**Table of ionisation energy, surface energy relative to the bulk and H2 and minimum direct gap for films that contain silicon**

Each of the 9 films that contain silicon in the table was calculated with PBEsol in GPAW 26.7.0, and the rows give the resulting ionisation energy, surface energy relative to the bulk and H2 and minimum direct gap.

```
crystal	crystal structure	film	ionisation energy (eV)	surface energy against bulk and H2 (J/m²)	minimum direct gap (eV)
Si5C(100)	I-4m2	5.4 Å, H-capped	4.1	-0.216	0.20
SiGe2Sn(010)	Fmm2	14.8 Å, H-capped	4.3	0.461	0.38
SiSn(10-10)	P-3m1	11.0 Å, H-capped	4.5	0.283	0.72
SiGe3(100)	P-4m2	9.9 Å, H-capped	4.4	0.316	0.92
Si3GeSn2(100)	Imm2	6.1 Å, H-capped	4.6	0.213	1.03
Si5Ge(11-20)	P3m1	5.8 Å, H-capped	4.8	0.191	1.39
SiC(110)	zinc blende	15.4 Å, H-capped	5.1	-0.034	1.57
SiGe3Sn2(010)	Cm	4.2 Å, H-capped	4.9	0.340	1.95
Si3Sn(11-20)	P3m1	6.0 Å, H-capped	5.1	0.152	2.31
```

The minimum direct gap and the ionisation energy move mostly in the same direction: a larger minimum direct gap usually goes with a higher ionisation energy. The tendency does not hold for SiGe3(100) compared with SiSn(10-10). With 0.92 eV its minimum direct gap is larger than the 0.72 eV of SiSn(10-10), while its ionisation energy of 4.4 eV is lower than 4.5 eV.